For 9 crystals that contain bromine, we report the minimum direct gaps as obtained from calculations with HSE06@PBE, run in GPAW. The calculations start from crystal structures that had previously been relaxed with LDA. The mean atomic mass listed here follows from the formula and is therefore independent of the calculations.

```
crystal             minimum direct gap (eV)  mean atomic mass (u)
Na4BrCl3 (Pmmm)                         4.8                  34.8
K4BrCl3 (Pmmm)                          6.0                  42.8
Y2BrNF2 (P-6m2)                         4.1                  51.6
Rb4BrCl3 (Pmmm)                         6.0                  66.0
K2PtBr6 (Fm-3m)                         1.9                  83.6
Cs4BrCl3 (Pmmm)                         6.0                  89.7
Cs2CdPbBr6 (Pmm2)                       2.4                 106.5
Cs2Nb2I3Br3 (Amm2)                      1.6                 107.2
In2IBr (Cm)                             1.0                 109.1
```

Looking at the mean atomic mass and the minimum direct gap side by side, one tends to fall as the other rises: a higher mean atomic mass mostly comes with a smaller minimum direct gap. Set against Y2BrNF2, Cs4BrCl3 breaks the pattern: with 89.7 u its mean atomic mass is higher than the 51.6 u of Y2BrNF2, but with 6.0 eV its minimum direct gap is larger than the 4.1 eV of Y2BrNF2. Splitting the table into the 4 crystals that contain chlorine and all others gives mean minimum direct gaps of 5.7 eV and 2.2 eV, respectively.